### Density of states near the Fermi level and net spin moment per atom across crystals of space group Fm-3m

Density of states near the Fermi level and net spin moment per atom, calculated with AM05 in VASP, for 7 crystals of space group Fm-3m. Values are below.

| crystal | DOS within 0.2 eV of the Fermi level (states/eV per atom) | net moment per atom (μB) |
|---|---|---|
| Fe3Si | 0.810 | 1.2 |
| Cs2MoCl6 | 0.754 | 0.2 |
| Sr2FeRuO6 | 0.541 | 0.6 |
| Sr2FeBiO6 | 0.328 | 0.3 |
| GaFe3 | 0.798 | 1.5 |
| AlFe3 | 0.850 | 1.5 |
| Sr2TiFeO6 | 0.324 | 0.2 |

Density of states near the Fermi level runs from 0.324 states/eV per atom for Sr2TiFeO6 up to 0.850 states/eV per atom for AlFe3. Most crystals here follow one pattern. The larger the net spin moment per atom, the higher the density of states near the Fermi level. A few break it. Sr2FeBiO6 is an exception with respect to Cs2MoCl6. Its net spin moment per atom is larger (0.3 μB against 0.2 μB), but its density of states near the Fermi level is lower (0.328 states/eV per atom against 0.754 states/eV per atom).